### The maximum shift of a host atom and outward shift of the neighbours of point defects in crystals that contain germanium

The following table gathers the maximum shift of a host atom and outward shift of the neighbours of 20 point defects in crystals that contain germanium. All values come from calculations with PBE, carried out in GPAW.

| crystal | crystal structure | defect | max. shift of a host atom (Å) | mean outward shift of neighbours (Å) |
|---|---|---|---|---|
| Ge5Te4S | Cm | Te vacancy (site 4 of 4), cell of 29 atoms | 0.83 | -0.12 |
| Si3Ge | Cm | Si vacancy (site 5 of 6), cell of 31 atoms | 0.82 | 0.21 |
| Ge3Sn | P6_3mc | Ge vacancy (next to 3 Ge and 1 Sn), cell of 31 atoms | 0.70 | -0.08 |
| Si3Ge2C | Imm2 | C vacancy, cell of 29 atoms | 0.56 | -0.10 |
| Si7Ge2C3 | Cm | Ge-on-C antisite (site 1 of 3), cell of 36 atoms | 0.41 | 0.30 |
| SiGe7 | Amm2 | Ge vacancy (site 4 of 5), cell of 31 atoms | 0.39 | -0.32 |
| SiGe3 | P3m1 | Ge vacancy (site 2 of 6), cell of 31 atoms | 0.39 | -0.16 |
| Si2GeC | P-4m2 | C-on-Ge antisite, cell of 32 atoms | 0.36 | -0.35 |
| Si4GeC3 | P-43m | Si-on-C antisite, cell of 64 atoms | 0.33 | 0.33 |
| Ge3C | P-4m2 | C-on-Ge antisite (next to 4 Ge), cell of 32 atoms | 0.31 | -0.31 |
| SiGe | Cm | Si vacancy (next to 2 Ge and 2 Si), cell of 35 atoms | 0.31 | -0.16 |
| Nb3Ge | Pm-3n | Nb vacancy, cell of 31 atoms | 0.20 | 0.00 |
| Ge5Sn3 | P3m1 | Sn-on-Ge antisite (site 3 of 5), cell of 32 atoms | 0.18 | 0.11 |
| Si2GeN4 | Pm | N vacancy (site 7 of 8), cell of 27 atoms | 0.15 | -0.09 |
| BaGaGeH | Cm | Ba vacancy, +4.5% biaxial strain in the (11-20) plane, cell of 31 atoms | 0.14 | -0.07 |
| CaBe2Ge2 | P4/nmm | Ge vacancy (4-fold site), cell of 29 atoms | 0.11 | 0.04 |
| NiRuGe4 | R-3m | Ni vacancy, cell of 23 atoms | 0.10 | 0.00 |
| Ge3N4 | P6_3/m | N vacancy (site 2 of 2), cell of 27 atoms | 0.10 | -0.10 |
| Si3Ge2 | R3m | Si-on-Ge antisite (next to 4 Ge), cell of 40 atoms | 0.05 | -0.04 |
| SiGe2Sn | Cm | Ge-on-Si antisite (site 3 of 3), cell of 24 atoms | 0.05 | 0.04 |

Setting the outward shift of the neighbours beside the maximum shift of a host atom, we see no recognizable trend in the values of this table.